**Calculated ionisation energy, band gap and electron affinity for films that contain silicon**

Let's start with the table. It holds the ionisation energy, band gap and electron affinity of 10 films that contain silicon, all computed with LDA in VASP. The geometry of each crystal comes from an earlier relaxation with PBEsol.

```
crystal         crystal structure             film  ionisation energy (eV)  band gap (eV)  electron affinity (eV)
SiGeO4(100)               P-42_1m            6.5 Å                    8.85          2.922                     5.9
SiO2(100)                P4_12_12           10.0 Å                    7.78          2.133                     5.6
Si3GeC2(100)                 Imm2            9.6 Å                    5.50          0.560                     4.9
Si2GeC(010)                    Cm            3.4 Å                    5.10          0.829                     4.3
SiGe3(10-11)                 R-3m  6.8 Å, H-capped                    4.86          1.179                     3.7
SiGe2Sn(11-20)                R3m  6.2 Å, H-capped                    4.81          1.183                     3.6
SiGe(11-20)                  R-3m  7.9 Å, H-capped                    4.70          1.111                     3.6
BaTlSiH(11-20)               P3m1            9.0 Å                    3.95          0.399                     3.5
ZrSiC2(11-20)                 R3m            6.6 Å                    3.91          0.713                     3.2
Si2GeSn(11-20)               P3m1  4.0 Å, H-capped                    5.57          2.419                     3.1
```

As a rough pattern, crystals with a larger band gap also tend to have a higher ionisation energy, though not every pair follows it. SiGe2Sn(11-20) and Si3GeC2(100) go against the trend. SiGe2Sn(11-20) has the larger band gap of the two (1.183 eV versus 0.560 eV), but its ionisation energy of 4.81 eV is lower than the 5.50 eV we get for Si3GeC2(100). The band gap spans from 0.399 eV for BaTlSiH(11-20) up to 2.922 eV for SiGeO4(100).